Films that contain tungsten and their density of states near the Fermi level and mean nearest-neighbour distance

CP2K 2026.2 was used with PBE for all entries. The table holds density of states near the Fermi level and mean nearest-neighbour distance. It covers 11 films that contain tungsten.

```
crystal         crystal structure                    film  DOS within 0.2 eV of the Fermi level (states/eV per atom)  mean nearest-neighbour distance (Å)
K2WCl6(111)                 Fm-3m                  17.3 Å                                                      1.289                                2.619
TiIr2WO8(001)                Immm                   9.8 Å                                                      0.334                                1.953
WSiAs(001)                      –  8 Å, As at the surface                                                      0.719                                2.642
WP(100)                         –   9 Å, P at the surface                                                      0.564                                2.448
W2Mo(001)                    Fmmm                  20.2 Å                                                      0.609                                2.712
TiV2W(110)                Heusler                   6.5 Å                                                      1.665                                2.599
VW2Si2Ge(110)                   –   9 Å, V at the surface                                                      0.778                                2.574
NbWSi4(010)                P2_1/m                   9.1 Å                                                      0.570                                2.584
NbW2(001)                  I4/mmm                   4.8 Å                                                      1.993                                2.675
W3Si4Ge2(101)                   –  9 Å, Ge at the surface                                                      0.434                                2.585
Ta2WCN2(10-10)                  –   9 Å, C at the surface                                                      0.475                                2.020
```

The top value of the mean nearest-neighbour distance belongs to W2Mo(001): 2.712 Å. The bottom value belongs to TiIr2WO8(001): 1.953 Å. There is a trend here. Where the density of states near the Fermi level is higher, the mean nearest-neighbour distance is mostly larger as well. TiV2W(110) and W2Mo(001) break this trend. TiV2W(110) has the higher density of states near the Fermi level of the two, 1.665 states/eV per atom against 0.609 states/eV per atom. Yet its mean nearest-neighbour distance is smaller: 2.599 Å against 2.712 Å.